For 15 crystals of three elements, effective hole mass and band gap were calculated with LAK, using VASP. The results are tabulated below. Before this step, each structure was relaxed with r2SCAN+D3(BJ). The mass column is derived from the formula alone.

| crystal | structure | mean atomic mass (u) | hole mass (mₑ) | band gap (eV) |
|---|---|---|---|---|
| GaInSe2 | R3m | 85.62 | 0.299 | 1.3 |
| CaPbF4 | P4/nmm | 53.88 | 2.370 | 4.5 |
| SnSeS | P6_3mc | 76.58 | 0.906 | 1.3 |
| Sn2Se3S | P2_1/m | 84.40 | 0.472 | 1.3 |
| Mo4Se5S3 | Cm | 72.90 | 0.843 | 1.0 |
| ZrSn3Se8 | P-3m1 | 89.93 | 0.418 | 0.7 |
| Sn3Se4S2 | P3m1 | 81.79 | 0.662 | 1.2 |
| Hf2TiS6 | C2/m | 66.36 | 0.715 | 0.9 |
| ZnSn3O4 | Pmm2 | 60.69 | 0.510 | 0.6 |
| SrPbF4 | P4/nmm | 61.80 | 2.727 | 4.6 |
| ScAlCl6 | R3 | 35.58 | 2.031 | 4.4 |
| GaInS3 | Cmc2_1 | 56.14 | 0.843 | 2.7 |
| Sb2Te2Se | P-1 | 115.54 | 0.096 | 0.3 |
| ZrHf4Se10 | C2/m | 106.33 | 0.557 | 0.9 |
| W2TeSe3 | C2/m | 122.03 | 0.913 | 1.0 |

In most pairs of crystals, the one with the larger band gap also has the larger effective hole mass. The tendency does not hold for GaInSe2 and Hf2TiS6. Despite a larger band gap (1.3 eV against 0.9 eV), GaInSe2 has a smaller effective hole mass, 0.299 mₑ against 0.715 mₑ. Likewise, Sn2Se3S does not follow the tendency when set against Mo4Se5S3. Its band gap is larger (1.3 eV compared with 1.0 eV), and still its effective hole mass is smaller (0.472 mₑ compared with 0.843 mₑ). Mean effective hole mass: 0.574 mₑ for the 9 crystals that contain selenium, 1.533 mₑ for the rest. Effective hole mass ranges from 0.096 mₑ for Sb2Te2Se to 2.727 mₑ for SrPbF4.